This entry records the maximum zone-centre phonon frequencies without LO shift of 9 crystals that contain gallium. The values came from GFN1-xTB calculations run in tblite. The mean atomic mass was added from the formula and did not come from the calculations.

```
crystal            mean atomic mass (u)  max. phonon at Γ, no LO shift (cm⁻¹)
Ga6SbAs5 (P3m1)                    76.2                                246.12
Al3GaBiAs3 (R3m)                   73.1                                321.73
AlGa4As5 (Cm)                      68.0                                324.98
AlGa2As3 (Imm2)                    65.2                                325.02
Ga3As2P (Imm2)                     65.0                                307.53
Al2Ga5As5P2 (R3m)                  59.9                                359.70
Ga2In3SbN6 (P3m1)                  57.5                                514.24
Ga4AsP3 (P-4m2)                    55.8                                335.82
GaB5AsN5 (P3m1)                    22.4                                984.74
```

- GaB5AsN5 came out with the highest maximum zone-centre phonon frequency without LO shift (984.74 cm⁻¹), while Ga6SbAs5 had the lowest maximum zone-centre phonon frequency without LO shift (246.12 cm⁻¹).
- In most cases, a crystal with a higher maximum zone-centre phonon frequency without LO shift showed a lower mean atomic mass.
- AlGa4As5 and Ga3As2P were one exception. Although AlGa4As5 had the higher maximum zone-centre phonon frequency without LO shift (324.98 cm⁻¹, against 307.53 cm⁻¹ for Ga3As2P), its mean atomic mass of 68.0 u was higher than the 65.0 u of Ga3As2P.